### Crystals that contain tin, calculated band gaps

The table below lists band gaps for 12 crystals that contain tin, calculated with LDA (VWN) in FLEUR. Before the calculations, each structure was relaxed with rVV10. Mean atomic mass is taken from the formula and is not an output of the calculations.

```
crystal,structure,band gap (eV),mean atomic mass (u)
GeSnTe2,Pmn2_1,0.203,111.6
SnO,Pmn2_1,1.411,67.4
Sn2SeS,Amm2,0.403,87.1
SnBiSbTe4,R3m,0.215,137.1
ZrSnTe2S2,P-6m2,0.000,88.2
Sn4TeSeS2,Pm,0.529,93.2
CuSnO2,P4mm,0.000,53.6
Sn2SeS,Pmn2_1,0.645,87.1
SnO,P4/nmm,0.407,67.4
CdSnO2,P4mm,0.729,65.8
SiSnTe,P4/nmm,0.000,91.5
VSnS4,C2/m,0.000,49.6
```

The data show no consistent pattern between mean atomic mass and band gap. With almost equal mean atomic mass (88.2 u, 87.1 u), ZrSnTe2S2 and Sn2SeS (Pmn2_1) still differ in band gap, at 0.000 eV and 0.645 eV. Of the crystals, 4 contain oxygen. Their band gap averages 0.637 eV, against 0.249 eV for the remainder.